**Table of ionisation energy, band gap and surface energy relative to the bulk and H2 for films with (001) faces**

Calculations with PBE in GPAW supply the ionisation energy, band gap and surface energy relative to the bulk and H2 of the 14 films with (001) faces shown below.

```
crystal	crystal structure	film	ionisation energy (eV)	band gap (eV)	surface energy against bulk and H2 (J/m²)
SiGe6(001)	C2/m	9.2 Å, H-capped	4.39	0.76	0.29
Si4Ge(001)	C2/m	8.3 Å, H-capped	5.04	1.51	0.39
Si(001)	C2/m	11.1 Å, H-capped	4.99	1.08	0.00
SiGe2(001)	Cmcm	9.9 Å, H-capped	4.43	0.51	0.23
SiSn(001)	Pmma	6.1 Å, H-capped	5.06	1.04	0.83
SiGe(001)	Pnma	10.3 Å, H-capped	4.42	0.71	0.21
SiGe2Sn(001)	C2/m	21.3 Å, H-capped	4.41	0.23	0.51
Ge5Sn(001)	C2/m	10.7 Å, H-capped	4.59	0.50	0.53
Si2Ge(001)	C2/m	3.8 Å, H-capped	4.98	1.94	0.17
Si3Ge(001)	C2/m	6.7 Å, H-capped	5.16	1.66	0.49
Ge(001)	P4_32_12	8.9 Å, H-capped	5.14	1.31	0.49
SiGeSn2(001)	C2/m	7.5 Å, H-capped	4.86	0.75	0.68
Sn(001)	diamond	6.6 Å, H-capped	5.08	1.00	0.62
SiGe4(001)	C2/m	11.0 Å, H-capped	4.77	1.18	0.53
```

The surface energy relative to the bulk and H2 ranges from 0.00 J/m² for Si(001) to 0.83 J/m² for SiSn(001). For the crystals listed, knowledge of the surface energy relative to the bulk and H2 gives little indication of the ionisation energy. The 5 crystals that contain tin have a mean surface energy relative to the bulk and H2 of 0.63 J/m², while the remaining crystals have a mean of 0.31 J/m².